Density of states near the Fermi level, bulk modulus and volume per atom in crystals that contain oxygen

This table covers 12 crystals that contain oxygen. Its columns give the density of states near the Fermi level, bulk modulus and volume per atom. The numbers come from HSE06 calculations run in the unnamed code.

```
crystal            DOS within 0.2 eV of the Fermi level (states/eV per atom)  bulk modulus (GPa)  volume per atom (Å³)
Ba2TiTaO6 (Fm-3m)                                                      0.193                 183                 13.15
GaMoO4 (Cmmm)                                                          0.079                 247                 10.33
LuWO4 (Cmmm)                                                           0.345                 204                 12.54
Y3ScO (Pm-3m)                                                          1.128                  66                 23.30
Lu3MgO (Pm-3m)                                                         0.434                  76                 21.06
La3GaO (Pm-3m)                                                         0.391                  73                 25.04
ScWO4 (Cmmm)                                                           0.082                 227                 11.50
MgSc3O (Pm-3m)                                                         0.426                  91                 17.93
Ca3GaO (Pm-3m)                                                         0.526                  53                 22.08
La3InO (Pm-3m)                                                         0.405                  71                 26.17
KBaV2O6 (Fm-3m)                                                        0.180                 204                 11.28
PdIrO2 (R-3m)                                                          0.112                 215                 12.42
```

- Let us start with the density of states near the Fermi level. Y3ScO has the highest density of states near the Fermi level in the table, at 1.128 states/eV per atom. GaMoO4 has the lowest, at 0.079 states/eV per atom.
- Now compare the density of states near the Fermi level with the bulk modulus. Crystals with a higher density of states near the Fermi level mostly have a lower bulk modulus. This is a tendency, not a strict rule.
- Here is one exception. The density of states near the Fermi level of Lu3MgO is 0.434 states/eV per atom, and that of La3InO is 0.405 states/eV per atom. So Lu3MgO has the higher density of states near the Fermi level. But the bulk modulus of Lu3MgO is higher: 76 GPa, compared with 71 GPa for La3InO.